## Calculated effective hole mass, mean nearest-neighbour distance and minimum direct gap of crystals that contain cadmium

The table lists 8 crystals that contain cadmium with their effective hole mass, mean nearest-neighbour distance and minimum direct gap, all calculated with PBE in GPAW.

| crystal | structure | hole mass (mₑ) | mean nearest-neighbour distance (Å) | minimum direct gap (eV) |
|---|---|---|---|---|
| LaYCdO4 | I4mm | 1.185 | 2.1270 | 2.0 |
| Zn5CdSe3S3 | P3m1 | 0.322 | 2.4191 | 1.1 |
| CdS | P3m1 | 0.300 | 2.5614 | 1.1 |
| MgZn5Cd2Se8 | P3m1 | 0.363 | 2.5157 | 0.9 |
| Zn6BeCdS8 | P-42m | 0.413 | 2.3020 | 2.1 |
| CdF2 | fluorite | 2.772 | 2.3696 | 3.4 |
| HfTiCd2O6 | R3 | 1.491 | 2.0379 | 2.4 |
| AlGaCdTe4 | I-4 | 0.312 | 2.6883 | 1.5 |

The effective hole mass is largest for CdF2 (2.772 mₑ) and smallest for CdS (0.300 mₑ). On the whole, the effective hole mass falls as the mean nearest-neighbour distance rises: where the mean nearest-neighbour distance is larger, the effective hole mass tends to be smaller. This does not hold for CdF2 against LaYCdO4. With 2.3696 Å its mean nearest-neighbour distance is larger than the 2.1270 Å of LaYCdO4, but its effective hole mass is larger: 2.772 mₑ compared with 1.185 mₑ. Split by whether they contain sulfur, the crystals give mean effective hole masses of 0.345 mₑ (the 3 that do) and 1.225 mₑ (the rest). Calculations of this kind do not show whether all of these crystals can be made. Some of them exist only on paper.